Maximum atomic spin moment and maximum gap near the Fermi level in point defects in crystals that contain phosphorus

Below are maximum atomic spin moment and maximum gap near the Fermi level for 13 point defects in crystals that contain phosphorus. All values come from PBEsol calculations run in GPAW 26.7.0. Before these calculations, the structures were relaxed with PBE.

| crystal | crystal structure | defect | max. spin moment of an atom (μB) | max. gap near the Fermi level (eV) |
|---|---|---|---|---|
| Ga4In2As5P | Pm | Ti-doped, cell of 24 atoms | 0.588 | 0.285 |
| LiPF6 | R-3 | F vacancy, +3% biaxial strain in the (0001) plane, cell of 31 atoms | 0.296 | 3.526 |
| InTlP2S7 | C2 | 25% Ge | 0.249 | 1.000 |
| B6P | R-3m | P vacancy, cell of 27 atoms | 0.219 | 0.483 |
| AlP | zinc blende | Al-on-P antisite, cell of 32 atoms | 0.202 | 0.395 |
| Al2GaP3 | Cm | Al vacancy (site 4 of 4), cell of 23 atoms | 0.182 | 1.329 |
| AlGa5P6 | P3m1 | Ga vacancy (site 1 of 5), cell of 47 atoms | 0.181 | 0.869 |
| Y2P3H6F3 | P321 | P interstitial, cell of 43 atoms | 0.181 | 1.901 |
| Ga2AsP | R3m | As interstitial, cell of 29 atoms | 0.157 | 0.202 |
| Al3Ga2As3P2 | Cm | As vacancy (site 2 of 3), cell of 29 atoms | 0.152 | 0.790 |
| Al2AsP | R3m | P interstitial, +1.2% biaxial strain in the (0001) plane, cell of 29 atoms | 0.120 | 0.601 |
| AlGa4P5 | Cm | P interstitial, cell of 31 atoms | 0.114 | 0.673 |
| Al5AsP4 | I-4 | As vacancy, cell of 39 atoms | 0.043 | 1.358 |

Compared crystal by crystal, maximum gap near the Fermi level and maximum atomic spin moment follow no recognizable pattern. The maximum atomic spin moment ranges from 0.043 μB for the As vacancy in Al5AsP4 to 0.588 μB for Ti-doped Ga4In2As5P. The 7 crystals that contain aluminium have a mean maximum atomic spin moment of 0.142 μB, the others one of 0.282 μB.